### Effective electron mass and volume per atom calculated for crystals of three elements

The table below gives effective electron mass and volume per atom for 9 crystals of three elements. All values were obtained from LDA calculations carried out in Quantum ESPRESSO.

```
crystal            electron mass (mₑ)  volume per atom (Å³)
AsNO (I2_12_12_1)                 0.5                  14.6
ScInN2 (P3m1)                     0.2                  14.3
HfCdN2 (I4_1/amd)                 0.2                  12.3
Sr4Cl7F (P-43m)                   0.4                  24.9
CsBiF6 (R-3)                      1.0                  16.6
AlBO3 (R-3c)                      1.0                   7.7
Sr2RuH6 (Fm-3m)                   0.7                  11.4
KLaS2 (R-3m)                      0.6                  27.1
Al2AsP (R3m)                      0.3                  21.2
```

No systematic connection between the effective electron mass and the volume per atom is apparent in these results. Averaged over the 3 crystals that contain nitrogen, the effective electron mass is 0.3 mₑ. For the remaining crystals, the average is 0.7 mₑ.